Computed elastic constant C11 and formation energy of crystals of space group P3m1

For 11 crystals of space group P3m1, we calculated elastic constant C11 and formation energy with PET-MAD-S 1.6 as implemented in UPET, and the results are collected below.

```
crystal       C11 (GPa)  formation energy (eV/atom)
HfTi2MoN4        508.44                     -1.5066
GaBSbN           215.46                      0.0435
BeGeAs2          140.21                     -0.1687
In2BAs2N         113.37                     -0.0283
Al2In4As5P       105.16                     -0.4346
Ga4In2Sb4AsP      97.67                     -0.2855
GaIn3Sb2As2       86.74                     -0.2843
Ge2SnTe2Se        74.09                     -0.1573
Hg6SeS5           70.16                     -0.2283
Be2Cd2HgSe5       69.95                     -0.6119
Cd2PI             61.38                     -0.3832
```

Of all entries, GaBSbN has the highest formation energy, at 0.0435 eV/atom, and HfTi2MoN4 the lowest, at -1.5066 eV/atom. Sorting the table by formation energy does not bring the elastic constant C11 into any clear order.